For 14 crystals that contain indium I ran PET-MAD-S 1.6+D3(BJ) calculations in UPET 0.3.1. The table gives the resulting maximum zone-centre phonon frequency without LO shift, longitudinal speed of sound and mean nearest-neighbour distance.

| crystal | structure | max. phonon at Γ, no LO shift (cm⁻¹) | longitudinal speed of sound (km/s) | mean nearest-neighbour distance (Å) |
|---|---|---|---|---|
| Al2InF9 | P4/mmm | 870.29 | 7.459 | 1.857 |
| Sc2Al2InN5 | R-3m | 736.63 | 9.043 | 2.139 |
| Ga3In2N5 | I-4m2 | 675.55 | 6.524 | 1.996 |
| YSc2InN4 | R-3m | 660.82 | 7.697 | 2.286 |
| In6BAs7 | R3m | 621.85 | 4.066 | 2.507 |
| ScInN2 | Pna2_1 | 614.22 | 6.087 | 2.112 |
| Y2Sc2InN5 | C2/m | 601.53 | 7.466 | 2.267 |
| Al5InP6 | C222 | 448.29 | 6.924 | 2.375 |
| In5As3P2 | Imm2 | 325.98 | 4.248 | 2.572 |
| GaInAsP | Pmm2 | 325.00 | 4.761 | 2.445 |
| In7Sb4P3 | R3m | 320.16 | 3.895 | 2.649 |
| Al2GaIn2Sb5 | Imm2 | 314.65 | 3.942 | 2.678 |
| Ga2InSb3 | P3m1 | 222.99 | 3.827 | 2.680 |
| Ga3In2Sb5 | I-4m2 | 220.39 | 3.747 | 2.688 |

Of all entries, Sc2Al2InN5 has the highest longitudinal speed of sound (9.043 km/s) and Ga3In2Sb5 the lowest (3.747 km/s). Where the mean nearest-neighbour distance is larger, the longitudinal speed of sound is mostly lower. YSc2InN4 and Ga3In2N5 go against this. YSc2InN4 has the larger mean nearest-neighbour distance (2.286 Å against 1.996 Å), yet its longitudinal speed of sound is higher: 7.697 km/s against 6.524 km/s. I see one more departure in Sc2Al2InN5 and Al2InF9. Although Sc2Al2InN5 has the larger mean nearest-neighbour distance at 2.139 Å (Al2InF9: 1.857 Å), the longitudinal speed of sound of Sc2Al2InN5 is higher, at 9.043 km/s compared with 7.459 km/s for Al2InF9. Sc2Al2InN5 and ScInN2 have nearly the same mean nearest-neighbour distance, 2.139 Å and 2.112 Å, but clearly different longitudinal speeds of sound: 9.043 km/s and 6.087 km/s.